## Calculated lattice parameter a and density of crystals with the bcc structure

Here we look at 8 crystals with the bcc structure. For each one, the table gives the lattice parameter a and density, calculated with RPBE+D4 using VASP.

```
crystal  a (Å)  density (g/cm³)
Pt       3.122            21.28
Au       3.257            18.94
Ag       3.244            10.50
Mo       3.133            10.37
Fe       2.810             8.36
Sb       3.713             7.90
Sn       3.734             7.57
V        2.983             6.37
```

In this table, the lattice parameter a and the density are not related in any clear way.